We calculated the mean nearest-neighbour distance and density of states near the Fermi level of 8 films with (110) faces that contain oxygen with r2SCAN. The runs were done in the unnamed code. The table shows the results.

```
crystal        crystal structure                     film  mean nearest-neighbour distance (Å)  DOS within 0.2 eV of the Fermi level (states/eV per atom)
PaSO(110)           half-Heusler                   10.5 Å                                 2.31                                                      1.685
ZrTi2N2O(110)               I4mm                    6.6 Å                                 2.08                                                      0.435
NbO(110)                       –   8 Å, Nb at the surface                                 2.06                                                      0.652
W3SeO5(110)                    –  10 Å, Se at the surface                                 2.02                                                      0.362
NbRuO2(110)                    –   8 Å, Ru at the surface                                 2.02                                                      0.628
IrO2(110)                 rutile                    6.4 Å                                 1.95                                                      0.572
WO2(110)                P4_2/mnm                   10.5 Å                                 1.94                                                      0.353
VO2(110)                P4_2/mnm                    9.6 Å                                 1.85                                                      0.363
```

Crystals with a higher density of states near the Fermi level mostly have a larger mean nearest-neighbour distance. The tendency does not hold for NbRuO2(110) and ZrTi2N2O(110). The density of states near the Fermi level of NbRuO2(110) is higher (0.628 states/eV per atom, against 0.435 states/eV per atom for ZrTi2N2O(110)). Its mean nearest-neighbour distance is smaller (2.02 Å, against 2.08 Å). The largest value of the mean nearest-neighbour distance is 2.31 Å, for PaSO(110). The smallest is 1.85 Å, for VO2(110).